This brief covers 11 crystals that contain sulfur. The formation energy, mean nearest-neighbour distance and density in the table come from my rev-vdW-DF2 calculations in CP2K 2026.2.

| crystal | formation energy (eV/atom) | mean nearest-neighbour distance (Å) | density (g/cm³) |
|---|---|---|---|
| ZrSnS4 (P2/m) | -1.036 | 2.5805 | 4.09 |
| NaAuH2S2 (Pm) | -0.357 | 1.7787 | 4.55 |
| HgSe4S (Pmn2_1) | 0.160 | 2.4126 | 4.68 |
| Ti4Se7S (P3m1) | -1.205 | 2.5416 | 4.97 |
| Ge4Se7S (Pm) | -0.149 | 2.5775 | 5.27 |
| WSnS4 (P-3m1) | -0.432 | 2.5236 | 5.88 |
| Pd2TeS3 (Pc) | -0.325 | 2.3128 | 5.97 |
| Pb6Te2SeS3 (C2/m) | -0.609 | 3.0755 | 7.53 |
| HfPtTe2S2 (Pm) | -0.850 | 2.5565 | 7.81 |
| W2SeS3 (Cm) | -0.922 | 2.4339 | 8.03 |
| ReW3Se4S4 (P3m1) | -0.635 | 2.4581 | 8.49 |

There is no evident trend connecting the density with the formation energy in these data. The density is highest for ReW3Se4S4 and lowest for ZrSnS4, at 8.49 g/cm³ and 4.09 g/cm³ respectively. The 3 crystals that contain tungsten have a mean density of 7.47 g/cm³. The others average 5.61 g/cm³.